The following table gives calculated values of surface energy and band gap for 9 films that contain arsenic. All calculations used r2SCAN and were run in GPAW.

```
crystal           crystal structure    film  surface energy (J/m²)  band gap (eV)
AlGaInAs3(11-20)               P3m1   8.2 Å                  0.653            1.5
WAs(110)                     I4_1md   3.5 Å                  1.410            0.0
Al4SbAs2P(11-20)               P3m1   4.1 Å                  0.589            2.2
AlGa2As3(100)                  Imm2  10.0 Å                  0.773            1.1
CuGeAsSe(11-20)                 R3m   5.9 Å                  0.565            0.0
SnAs(110)                 rock salt  12.1 Å                  0.520            0.0
Al2CuAsSe2(100)               I-4m2   5.9 Å                  0.697            0.0
TaAsO(010)                   P2_1/c   8.4 Å                  0.944            0.0
GaAlAs2(11-20)                  R3m   6.1 Å                  0.839            0.6
```

Of all entries, WAs(110) has the highest surface energy (1.410 J/m²) and SnAs(110) the lowest (0.520 J/m²). Knowing the band gap of a crystal in this table says little about its surface energy.